The table holds calculated band gap, electron affinity, ionisation energy and mean nearest-neighbour distance of 7 films that contain tin. Method: PBE. Program: CP2K 2026.2.

| crystal | crystal structure | film | band gap (eV) | electron affinity (eV) | ionisation energy (eV) | mean nearest-neighbour distance (Å) |
|---|---|---|---|---|---|---|
| BaSnS2(010) | – | 12 Å, Ba at the surface | 1.82 | 1.962 | 3.79 | 2.733 |
| BaCaSn2S4(010) | – | 12 Å, Ca at the surface | 1.78 | 2.711 | 4.49 | 2.699 |
| BaSn2PbS4(010) | – | 12 Å, Pb at the surface | 1.71 | 3.176 | 4.88 | 2.689 |
| HfSnO4(100) | Cmmm | 6.7 Å | 1.55 | 6.135 | 7.69 | 2.016 |
| SnPbSeS(11-20) | R3m | 8.5 Å | 1.06 | 3.517 | 4.58 | 2.743 |
| SnPbTe2(11-20) | R-3m | 4.6 Å | 0.99 | 3.715 | 4.70 | 3.023 |
| Sn2Pb3S5(001) | – | 15 Å, Sn at the surface | 0.49 | 3.926 | 4.41 | 2.820 |

BaSnS2(010) has the largest band gap in the table, 1.82 eV. The smallest band gap belongs to Sn2Pb3S5(001), with 0.49 eV. Sorted by electron affinity, the crystals show a mostly falling band gap. A crystal with a larger electron affinity usually has a smaller band gap. HfSnO4(100) and SnPbTe2(11-20) break the trend. The electron affinity is larger for HfSnO4(100) (6.135 eV) than for SnPbTe2(11-20) (3.715 eV). The band gap is larger for HfSnO4(100) (1.55 eV) than for SnPbTe2(11-20) (0.99 eV). The crystals that contain barium number 3. Their band gap is 1.77 eV on average, against 1.02 eV for the others.